Computed values of electron affinity and minimum direct gap: films that contain oxygen

The table lists electron affinity and minimum direct gap for 6 films that contain oxygen, calculated with vdW-DF-C09 in SIESTA. The calculations used structures previously relaxed with HSE06.

| crystal | crystal structure | film | electron affinity (eV) | minimum direct gap (eV) |
|---|---|---|---|---|
| Ca2PtO4(100) | Pbam | 14.3 Å | 3.389 | 0.6 |
| Ba4P2O(110) | Cmce | 13.0 Å | 0.403 | 1.3 |
| ZnGeO3(100) | Pnma | 7.6 Å | 4.940 | 1.6 |
| TiO2(110) | Pbcn | 3.5 Å | 4.281 | 3.3 |
| La2MgHfO6(11-20) | R-3 | 11.4 Å | 1.841 | 4.0 |
| CaWO4(101) | I4_1/a | 9.5 Å | 1.520 | 4.4 |

The data give no consistent trend of electron affinity with minimum direct gap.